Calculated density and elastic constant C13 of crystals of three elements

The table lists the density and elastic constant C13 of 15 crystals of three elements, all calculated with PET-OMat-S in UPET.

| crystal | structure | density (g/cm³) | C13 (GPa) |
|---|---|---|---|
| Ca2Pb3Sb3 | P-4m2 | 7.525 | 31.5 |
| Bi2TeSe | R-3m | 8.510 | 36.5 |
| InCoNi | P6_3/mmc | 9.174 | 46.8 |
| SiGe5N8 | R-3m | 6.024 | 48.9 |
| Al2B3As5 | R3m | 4.348 | 49.2 |
| MgCuS2 | P-4m2 | 3.095 | 61.8 |
| YCo6Ge6 | P6/mmm | 8.253 | 81.5 |
| Mo2SiN | P4/mmm | 7.439 | 86.5 |
| YSc7N8 | P4/mmm | 4.469 | 96.6 |
| CrRu3Si4 | R3 | 7.436 | 106.2 |
| ScAl2N3 | I-4m2 | 3.274 | 134.2 |
| CoPt2Si6 | I4/mmm | 7.565 | 136.9 |
| NbAl2Ru | I-4m2 | 6.696 | 145.1 |
| Ir2RuSi6 | I4/mmm | 7.738 | 154.5 |
| Ta2CrN3 | P-6 | 11.805 | 172.3 |

The elastic constant C13 gives no clear indication of the density here.